Calculated density, minimum optical phonon frequency, volume per atom and maximum zone-centre phonon frequency without LO shift of elemental crystals

The table lists the density, minimum optical phonon frequency, volume per atom and maximum zone-centre phonon frequency without LO shift of 10 elemental crystals, calculated with PET-MAD-S 1.6 in UPET 0.3.1.

```
crystal  structure  density (g/cm³)  min. optical phonon at Γ (cm⁻¹)  volume per atom (Å³)  max. phonon at Γ, no LO shift (cm⁻¹)
Ru             hcp             12.4                            187.6                  13.5                                   228
Ag             hcp             10.3                             66.9                  17.5                                   161
Nb          P6/mmm              8.4                           -148.9                  18.5                                   198
Nb             hcp              8.3                            -73.0                  18.7                                   233
Te          P3_121              5.8                             84.4                  36.5                                   138
Ge             R-3              5.8                             68.8                  20.9                                   262
Ge            Ia-3              5.7                             79.8                  21.2                                   248
Al             hcp              2.8                            159.2                  16.0                                   331
Si            C2/m              2.2                            124.4                  21.0                                   534
Al            Ia-3              1.9                           -119.6                  23.0                                   384
```

Of all entries, the maximum zone-centre phonon frequency without LO shift is highest for Si, at 534 cm⁻¹, and lowest for Te, at 138 cm⁻¹. A higher maximum zone-centre phonon frequency without LO shift mostly goes with a lower density. The trend does not hold for Ru compared with Te. With a maximum zone-centre phonon frequency without LO shift of 228 cm⁻¹ against 138 cm⁻¹, Ru still has the higher density, 12.4 g/cm³ against 5.8 g/cm³. Phonon frequencies listed as negative are imaginary. Where they occur, the structure is not stable as given.